# Crystals of space group P3m1 that contain selenium: densities of states near the Fermi level

What follows are the calculated densities of states near the Fermi level of 6 crystals of space group P3m1 that contain selenium. The method was PBEsol, and the program was PySCF. The atomic positions and cells come from an earlier relaxation with PBE+D3(BJ). No calculation was needed for the mean atomic mass. The chemical formula fixes it.

```
crystal     mean atomic mass (u)  DOS within 0.2 eV of the Fermi level (states/eV per atom)
Nb2SeS3                    60.16                                                       0.87
Re2SeS3                    91.26                                                       0.74
PtMoTeSe3                 109.26                                                       0.55
TiMoTeSe3                  84.72                                                       0.30
Hf2TaSe3S3                 96.78                                                       0.28
HfTeSe                    128.35                                                       0.19
```

Look down the table, and a pattern appears. A higher mean atomic mass generally goes with a lower density of states near the Fermi level. Compare Re2SeS3 with TiMoTeSe3. The mean atomic mass is 91.26 u for Re2SeS3 and 84.72 u for TiMoTeSe3. The density of states near the Fermi level is 0.74 states/eV per atom for Re2SeS3 and 0.30 states/eV per atom for TiMoTeSe3. So Re2SeS3 has the higher mean atomic mass but the higher density of states near the Fermi level. Crystals that contain sulfur number 3 here. They have a mean density of states near the Fermi level of 0.63 states/eV per atom, while the others have one of 0.35 states/eV per atom.